### Effective hole mass, band gap and effective electron mass computed for crystals that contain iodine

We calculate the effective hole mass, band gap and effective electron mass of 6 crystals that contain iodine with WC in FLEUR MaX-R8.1, and the following table reports the results. The geometries rest on PBE, with which we relax each crystal before the calculations reported here.

| crystal | hole mass (mₑ) | band gap (eV) | electron mass (mₑ) |
|---|---|---|---|
| Ca2PI (R-3m) | 0.66 | 1.62 | 0.5 |
| CsKICl (R3m) | 1.66 | 3.79 | 0.4 |
| Cs2IF (P4/mbm) | 0.85 | 3.15 | 0.4 |
| AgI (rock salt) | 0.42 | 0.60 | 0.3 |
| Li4PbSe2I2 (P4/mmm) | 0.94 | 0.79 | 0.3 |
| Mg2AsI (R3m) | 0.30 | 0.64 | 0.1 |

For the band gap, CsKICl marks the upper end of the table at 3.79 eV, and AgI marks the lower end at 0.60 eV. Crystals with a larger effective hole mass mostly have a larger band gap as well. Compare AgI with Mg2AsI. The effective hole mass of AgI is larger (0.42 mₑ against 0.30 mₑ), while its band gap is smaller (0.60 eV against 0.64 eV).